Calculated maximum gap near the Fermi level and maximum atomic spin moment for point defects in crystals that contain aluminium

The maximum gap near the Fermi level and maximum atomic spin moment of 9 point defects in crystals that contain aluminium were calculated with PBE+D4, using CP2K, and are collected in the table. Before these calculations, all structures were relaxed with PBE.

| crystal | crystal structure | defect | max. gap near the Fermi level (eV) | max. spin moment of an atom (μB) |
|---|---|---|---|---|
| MgAl2O4 | R3m | N-doped, cell of 28 atoms | 3.1 | 0.8 |
| Al2GaInN4 | P222_1 | Al vacancy (site 2 of 2), cell of 31 atoms | 0.4 | 0.8 |
| AlGa5N6 | Cm | Ga vacancy (site 4 of 5), cell of 35 atoms | 1.2 | 0.7 |
| Al3GaO6 | R3 | Ga vacancy, cell of 39 atoms | 4.1 | 0.6 |
| Al6GaBN8 | P-42m | Al vacancy (site 3 of 3), cell of 31 atoms | 1.1 | 0.5 |
| AlGaS3 | C2/m | Ga vacancy, cell of 29 atoms | 0.9 | 0.5 |
| Al2AsP | P3m1 | Al vacancy (next to 3 As and 1 P), cell of 35 atoms | 1.4 | 0.5 |
| Al2GaInO6 | R3 | Al vacancy (site 2 of 2), cell of 39 atoms | 2.6 | 0.4 |
| AlCuO2 | P6_3/mmc | F interstitial, cell of 33 atoms | 0.5 | 0.2 |

In this set, maximum atomic spin moment and maximum gap near the Fermi level do not appear to be related in any clear way. The maximum gap near the Fermi level of the Ga vacancy in Al3GaO6, 4.1 eV, is the largest maximum gap near the Fermi level in the set. At the other end lies the Al vacancy in Al2GaInN4, with 0.4 eV. The mean maximum gap near the Fermi level is 2.6 eV among the 4 crystals that contain oxygen and 1.0 eV among the remainder.